### Crystals of four elements, with calculated density, net spin moment per atom and formation energy

VASP was used to calculate the density, net spin moment per atom and formation energy of 11 crystals of four elements with PBE, and the results were entered in the table.

```
crystal             density (g/cm³)  net moment per atom (μB)  formation energy (eV/atom)
ZrRuPb2O6 (C2/m)               8.65                     0.200                       -1.74
Li3MnNi3O8 (R-3m)              4.55                     0.400                       -1.38
RbYMn2O6 (P-6m2)               5.08                     0.598                       -1.90
Hf4TiCrN6 (Cmmm)              11.22                     0.243                       -1.54
MnAlInNi (P4/mmm)              7.27                     0.649                       -0.18
Sc4FeCo3Rh4 (P2/m)             7.50                     0.447                       -0.54
Mn3Co3AsP2 (P-62m)             7.43                     1.025                       -0.49
La2ScTiO6 (I4/m)               6.00                     0.091                       -3.34
MgCdCu2O4 (Pm)                 5.25                     0.249                       -1.06
GaFeBi2O6 (R3)                 8.24                     0.500                       -1.34
TiNbV2O8 (Pmmm)                4.77                     0.234                       -2.58
```

The highest formation energy was calculated for MnAlInNi, at -0.18 eV/atom, and the lowest formation energy for La2ScTiO6, at -3.34 eV/atom. Crystals with a larger net spin moment per atom tended to have a higher formation energy as well. An exception was RbYMn2O6: its net spin moment per atom of 0.598 μB was larger than the 0.249 μB of MgCdCu2O4, yet its formation energy, -1.90 eV/atom, was lower than that of MgCdCu2O4, -1.06 eV/atom. As is usual with PBE, the volumes were expected to come out slightly larger than measured, and the densities slightly too low.